Table of bulk modulus and lattice parameter a for crystals of space group P-43m that contain selenium

Calculated bulk modulus and lattice parameter a of 11 crystals of space group P-43m that contain selenium (PET-MAD-S 1.6, UPET 0.3.1).

```
crystal	bulk modulus (GPa)	a (Å)
TaNbTl6Se8	22.2	7.9713
Cs4SeS4	15.1	6.9802
Y4P2Se3	47.6	6.6048
Na3Ag5Se4	44.1	6.4947
Cd4Te3Se	39.6	6.4547
Hg4Se3S	48.3	6.1342
Hg4SeS3	51.6	6.0027
Cd4SeS3	57.5	5.9398
Zn3CdSe4	57.0	5.7827
Zn4TeSe3	56.1	5.7793
Zn4SeS3	71.1	5.4609
```

The bulk modulus is highest for Zn4SeS3 (71.1 GPa) and lowest for Cs4SeS4 (15.1 GPa). In most cases a crystal with a larger lattice parameter a has a lower bulk modulus. Y4P2Se3 is an exception: its lattice parameter a is larger than that of Cd4Te3Se (6.6048 Å against 6.4547 Å), yet its bulk modulus is higher (47.6 GPa against 39.6 GPa). The mean bulk modulus is 61.4 GPa among the 3 crystals that contain zinc and 40.8 GPa among the others.